# Calculated formation energy, mean nearest-neighbour distance, effective electron mass and effective hole mass for crystals of three elements

This table gives the formation energy, mean nearest-neighbour distance, effective electron mass and effective hole mass of 7 crystals of three elements. The values are results of calculations with PBE+D3(BJ) in GPAW 26.7.0.

```
crystal,formation energy (eV/atom),mean nearest-neighbour distance (Å),electron mass (mₑ),hole mass (mₑ)
Hf3TeS5 (R3),-1.5421,2.5754,0.52,0.40
CaPb2I6 (P3m1),-1.2852,3.2006,0.35,0.91
Mo2SeS3 (P-3m1),-0.9278,2.4216,0.69,0.86
WSeS (P3m1),-0.7543,2.4615,0.53,0.83
Sn5Se7S3 (Cm),-0.4225,2.6516,0.29,0.69
AlGa2Sb3 (P3m1),-0.1076,2.6545,0.03,0.07
TaBiC2 (R3m),0.7100,2.1208,0.55,0.69
```

The mean nearest-neighbour distance spans a range from 2.1208 Å for TaBiC2 to 3.2006 Å for CaPb2I6. On the whole, the effective electron mass is smaller where the mean nearest-neighbour distance is larger. This is a tendency, not a law. Compare CaPb2I6 and Sn5Se7S3. The mean nearest-neighbour distance of CaPb2I6 is larger, at 3.2006 Å against 2.6516 Å. Yet its effective electron mass is larger: 0.35 mₑ against 0.29 mₑ.